Below are calculated values of density, lattice parameter b, lattice parameter c and minimum optical phonon frequency for 6 crystals of space group Pnnm that contain tellurium. All calculations used PBEsol in VASP.

```
crystal  density (g/cm³)   b (Å)   c (Å)  min. optical phonon at Γ (cm⁻¹)
FeTe2              8.452  6.1613  3.8349                           114.33
CoTe2              8.300  6.1921  3.8601                            93.17
RuTe2              8.766  6.3824  4.0161                           101.60
RhTe2              8.457  6.4021  4.0708                            79.39
IrTe2             10.383  6.4030  4.0955                            74.79
MoTe2              8.413  6.7583  3.4367                            98.73
```

Of all entries, IrTe2 has the highest density (10.383 g/cm³). The lowest belongs to CoTe2 (8.300 g/cm³). Crystals with a larger lattice parameter c mostly have a higher density as well. CoTe2 departs from the tendency relative to FeTe2: a larger lattice parameter c (3.8601 Å against 3.8349 Å) with a lower density (8.300 g/cm³ against 8.452 g/cm³). RhTe2 and IrTe2 have nearly the same lattice parameter c (4.0708 Å and 4.0955 Å) but clearly different densities (8.457 g/cm³ and 10.383 g/cm³).